Crystals of space group Cm that contain sulfur compared by maximum atomic spin moment and band gap

For 7 crystals of space group Cm that contain sulfur, the maximum atomic spin moment and band gap given here were calculated with PBE, using VASP.

```
crystal,max. spin moment of an atom (μB),band gap (eV)
MnZnSeS,4.16,1.34
MnCdS2,4.18,1.22
MnHgS2,4.16,0.51
MgMnS2,4.31,0.30
CdCuSeSO8,0.64,0.00
ZnCrSeS,3.34,0.00
ZnNiSeS,0.69,0.00
```

A tendency can be seen for the band gap to be larger in those crystals whose maximum atomic spin moment is larger. An exception is MgMnS2 compared with MnZnSeS: its maximum atomic spin moment is larger, 4.31 μB against 4.16 μB, yet its band gap, 0.30 eV, is smaller than the 1.34 eV of MnZnSeS. Of the crystals listed, 4 contain manganese. Their band gap averages 0.84 eV, while the remaining crystals average 0.00 eV. The calculations do not show that every one of these crystals can be produced, and a number of them are purely hypothetical.